**How crystals that contain zirconium compare in band gaps**

For 8 crystals that contain zirconium, we calculated the band gaps. The calculations used mBJ and were carried out in VASP 6.6.1. Before these calculations, the structures had already been relaxed with HSE06. No calculation was needed for the mean atomic mass. The chemical formula fixes it.

<table>
<tr><th>crystal</th><th>structure</th><th>band gap (eV)</th><th>mean atomic mass (u)</th></tr>
<tr><td>Zr3Mn3Ir3Si2Ge</td><td>Imm2</td><td>0.99</td><td>95</td></tr>
<tr><td>CaZrO3</td><td>I4/mcm</td><td>4.79</td><td>36</td></tr>
<tr><td>Zr3Mn3Ir3SiGe2</td><td>Imm2</td><td>1.01</td><td>99</td></tr>
<tr><td>ZrMnIrGe</td><td>F-43m</td><td>0.99</td><td>103</td></tr>
<tr><td>ZrO2</td><td>P2_1/c</td><td>4.70</td><td>41</td></tr>
<tr><td>ZrMnIrSi</td><td>F-43m</td><td>0.96</td><td>92</td></tr>
<tr><td>Zr2Hf2SeS7</td><td>Cm</td><td>1.08</td><td>70</td></tr>
<tr><td>ZrZnO3</td><td>I4/mcm</td><td>2.88</td><td>41</td></tr>
</table>

Look down the table, and a pattern appears. A higher mean atomic mass generally goes with a smaller band gap. Zr3Mn3Ir3SiGe2 and ZrMnIrSi break the pattern. The mean atomic mass of Zr3Mn3Ir3SiGe2, 99 u, is higher than the 92 u of ZrMnIrSi. Even so, its band gap is larger: 1.01 eV against 0.96 eV. The mean band gap comes to 4.12 eV for the 3 crystals that contain oxygen. It comes to 1.01 eV for all the others.